Formation energy and maximum atomic spin moment for crystals of space group R-3 that contain oxygen

For 10 crystals of space group R-3 that contain oxygen, the formation energy and maximum atomic spin moment were calculated in GPAW with PBE. The results are tabulated here. The mean atomic mass requires no calculation beyond the formula.

| crystal | formation energy (eV/atom) | max. spin moment of an atom (μB) | mean atomic mass (u) |
|---|---|---|---|
| La2AlRuO6 | −2.6446 | 0.7 | 50.2 |
| La2CrFeO6 | −2.5395 | 3.8 | 48.2 |
| HfMnO3 | −2.5290 | 4.3 | 56.3 |
| ZrMnO3 | −2.5223 | 4.3 | 38.8 |
| La2MnCoO6 | −2.4207 | 2.8 | 48.8 |
| Sr2LaRuO6 | −2.3508 | 2.0 | 51.1 |
| TiCoO3 | −2.0608 | 2.5 | 31.0 |
| TiNiO3 | −2.0533 | 1.6 | 30.9 |
| MnGeO3 | −1.5074 | 4.3 | 35.1 |
| MnSnO3 | −1.4799 | 4.3 | 44.3 |

Across these crystals, the maximum atomic spin moment does not follow the formation energy in any clear way. Of the listed crystals, 5 contain manganese. Their mean maximum atomic spin moment is 4.0 μB, against 2.1 μB for the remainder. Not all crystals here are known to be makeable. Some exist only as calculated structures.